### Calculated ionisation energy, electron affinity, mean nearest-neighbour distance and minimum direct gap of films that contain oxygen

Using LDA in the unnamed code, we calculate the ionisation energy, electron affinity, mean nearest-neighbour distance and minimum direct gap for each of 10 films that contain oxygen. The table shows the values.

```
crystal          crystal structure    film  ionisation energy (eV)  electron affinity (eV)  mean nearest-neighbour distance (Å)  minimum direct gap (eV)
GeO2(0001)                  P3_121  11.2 Å                    8.55                     5.5                                1.735                    3.103
InGaZnO4(11-20)                R3m   8.2 Å                    6.32                     4.9                                1.921                    1.612
GaCuO2(10-10)             P6_3/mmc   5.1 Å                    5.33                     4.5                                1.831                    1.500
SiGeN2O(100)                  P2_1   4.8 Å                    7.14                     4.3                                1.644                    2.937
SiO2(101)                   rutile   9.0 Å                    7.29                     4.2                                1.711                    3.094
LuTaO4(010)                     Pc  15.1 Å                    7.62                     4.0                                1.956                    3.715
CeO2(100)                 I4_1/amd   6.4 Å                    5.34                     3.7                                2.118                    1.677
Sr2HfSnO6(100)                I4/m  11.3 Å                    6.38                     3.6                                2.096                    2.850
HfO2(101)                 P4_2/nmc  11.9 Å                    7.07                     2.9                                2.061                    4.292
La2YScO6(010)                   Cm   3.7 Å                    4.83                     1.7                                2.093                    3.289
```

As a tendency, the table pairs a larger mean nearest-neighbour distance with a smaller electron affinity. InGaZnO4(11-20) and SiO2(101) go against this tendency: InGaZnO4(11-20) has the larger mean nearest-neighbour distance (1.921 Å against 1.711 Å), yet its electron affinity is larger, 4.9 eV against 4.2 eV. Of all entries, CeO2(100) shows the largest mean nearest-neighbour distance (2.118 Å) and SiGeN2O(100) the smallest mean nearest-neighbour distance (1.644 Å).